Table of minimum direct gaps for crystals that contain zirconium

Calculations with r2SCAN in VASP 6.6.1 gave the minimum direct gaps of 17 crystals that contain zirconium. The table shows the results. All structures were first relaxed with PBEsol. The calculations here used those structures. The formula alone gives the mean atomic mass. No calculation is needed for it.

```
crystal     structure  minimum direct gap (eV)  mean atomic mass (u)
Zr3N4           I-43d                    2.046                 47.10
ZrHfO4           P2_1                    4.749                 55.62
ZrHf2SiO8        Pmm2                    2.338                 50.36
Ba4ZrO6          R-3c                    3.607                 66.96
SrZrTiPbO6       Pmm2                    3.329                 52.99
SrZrHfPbO6        I-4                    3.949                 66.05
Ba3ZrHf2O9     P4/mmm                    4.094                 66.95
ZrHfSiO6           P2                    5.352                 43.75
ZrSi2O6          C222                    5.823                 27.04
ZrSi3O8          C2/m                    3.656                 25.29
ZrHf2TiO8       P-4m2                    2.713                 52.01
ZrAl2PbO6       I-42m                    3.129                 44.84
Zr2HfSiO8        R-3m                    2.826                 43.08
ZrHfO4         P2_1/c                    4.280                 55.62
KScZr2O6        I-42m                    3.717                 36.25
Zr2HfO6          Immm                    4.159                 50.77
ZrO2         I4_1/amd                    4.745                 41.07
```

The smallest minimum direct gap belongs to Zr3N4 (2.046 eV). The largest belongs to ZrSi2O6 (5.823 eV). We find no clear link between the mean atomic mass and the minimum direct gap here. The mean atomic mass of ZrHfSiO6 (43.75 u) is close to that of Zr2HfSiO8 (43.08 u). The minimum direct gap is not. It is 5.352 eV for ZrHfSiO6 and 2.826 eV for Zr2HfSiO8. Some of these crystals exist only on paper. Calculations of this kind do not show which of them can be made.